Band gap and electron affinity across sheets that contain cadmium

The table below gives band gap and electron affinity for 8 sheets that contain cadmium, all calculated with PBE0@PBE using GPAW 26.7.0. Structure relaxation was done earlier with PBE+D3(BJ), and I kept those structures here.

| crystal | form | band gap (eV) | electron affinity (eV) |
|---|---|---|---|
| CdCl2 | 3 layers | 5.718 | 3.620 |
| ZnCdCl4 | 3 layers | 5.955 | 3.243 |
| MgCdI4 | 2 layers | 3.959 | 3.307 |
| MgCdCl4 | single layer | 6.495 | 2.836 |
| CdMoTeO6 | single layer | 5.458 | 3.863 |
| CdSbSe3 | single layer | 2.298 | 4.300 |
| CdPbTe2 | 3 layers | 1.783 | 4.152 |
| CdBiClO2 | 2 layers | 4.819 | 3.501 |

- Of all entries, CdSbSe3 has the largest electron affinity, at 4.300 eV, and MgCdCl4 has the smallest, at 2.836 eV.
- I see a general tendency for a larger electron affinity to go with a smaller band gap.
- One case against the trend: for CdCl2 the electron affinity is 3.620 eV and the band gap is 5.718 eV, for MgCdI4 the electron affinity is 3.307 eV and the band gap is 3.959 eV. The larger electron affinity here comes with the larger band gap.